### Band gaps computed for crystals that contain oxygen

For 12 crystals that contain oxygen, band gaps were calculated with HSE06 using VASP. The results are given below. Mean atomic mass is listed for reference. It is determined by the formula and not by the calculations.

| crystal | band gap (eV) | mean atomic mass (u) |
|---|---|---|
| TiO2 (rutile) | 3.37 | 26.62 |
| BaO (rock salt) | 3.31 | 76.66 |
| TaO2 (P4_2/mnm) | 0.00 | 70.98 |
| GdO (zinc blende) | 0.00 | 86.62 |
| GdO (WC type) | 0.00 | 86.62 |
| In2O3 (R-3c) | 2.73 | 55.53 |
| KTaO3 (cubic perovskite) | 3.51 | 53.61 |
| SiO2 (I-42d) | 7.73 | 20.03 |
| SnO (P6_3/mmc) | 0.79 | 67.35 |
| La2O3 (P-62m) | 2.78 | 65.16 |
| MnO (WC type) | 1.29 | 35.47 |
| SiO2 (P4_2/nmc) | 7.15 | 20.03 |

TiO2 and BaO have nearly the same band gap (3.37 eV and 3.31 eV) but clearly different mean atomic masses (26.62 u and 76.66 u). On the whole, mean atomic mass decreases as band gap increases. Entries with a larger band gap mostly show a lower mean atomic mass. The tendency does not hold for BaO compared with MnO. Although the band gap of BaO is larger (3.31 eV against 1.29 eV), its mean atomic mass, 76.66 u, is higher than the 35.47 u of MnO.